Volume per atom and density for crystals of space group P2_1/c: calculated values

The table below gives the volume per atom and density of 14 crystals of space group P2_1/c, as calculated with PET-OMat-S in UPET.

| crystal | volume per atom (Å³) | density (g/cm³) |
|---|---|---|
| HfO2 | 11.672 | 10.0 |
| MoO3 | 14.068 | 4.2 |
| AgP2 | 19.195 | 4.9 |
| TiWO4 | 11.579 | 7.1 |
| ZrSnO4 | 12.880 | 5.9 |
| KAs2HO6 | 14.218 | 3.3 |
| NaMnF4 | 13.619 | 3.1 |
| NbMoO4 | 11.429 | 6.1 |
| ZrO2 | 12.038 | 5.7 |
| Na2CuF4 | 12.828 | 3.4 |
| Ni2P2O7 | 10.711 | 4.1 |
| ScTaO4 | 11.994 | 6.7 |
| NiPtAs4 | 17.402 | 8.8 |
| TiO2 | 9.974 | 4.4 |

The largest volume per atom in the table is found for AgP2 (19.195 Å³), and the smallest for TiO2 (9.974 Å³). Within this table, the density gives no clear indication of the volume per atom. Density is calculated here as mean atomic mass over volume per atom. When u and Å³ are used, a factor of 1.6605 gives the value in g/cm³.